The formation energy and lattice parameter a given here for 16 crystals with the zinc-blende structure were calculated, with MACE-MPA-0+D3(BJ) as the method and MACE 0.3.16 as the code.

\begin{tabular}{lrr}
\hline
crystal & formation energy (eV/atom) & a (Å) \\
\hline
CsBr & -1.885 & 8.065 \\
ZnO & -1.571 & 4.599 \\
BeS & -1.153 & 4.814 \\
ZnS & -0.873 & 5.382 \\
CdSe & -0.579 & 6.140 \\
BP & -0.456 & 4.484 \\
AlAs & -0.426 & 5.668 \\
ZnTe & -0.384 & 6.118 \\
CdTe & -0.356 & 6.548 \\
HgO & -0.339 & 5.272 \\
GaAs & -0.319 & 5.675 \\
HgSe & -0.193 & 6.196 \\
InAs & -0.182 & 6.126 \\
InP & -0.177 & 5.922 \\
BAs & -0.047 & 4.772 \\
InSb & -0.040 & 6.527 \\
\hline
\end{tabular}

No clear tendency links the lattice parameter a to the formation energy in this table. Down one group (InP -0.177 eV/atom, InAs -0.182 eV/atom, InSb -0.040 eV/atom), the formation energy changes direction at least once. Splitting the table helps here: 3 crystals contain indium, with a mean formation energy of -0.133 eV/atom, while the other crystals average -0.660 eV/atom. Although the lattice parameter a of BeS (4.814 Å) is close to that of BAs (4.772 Å), their formation energy differs clearly, -1.153 eV/atom for BeS and -0.047 eV/atom for BAs.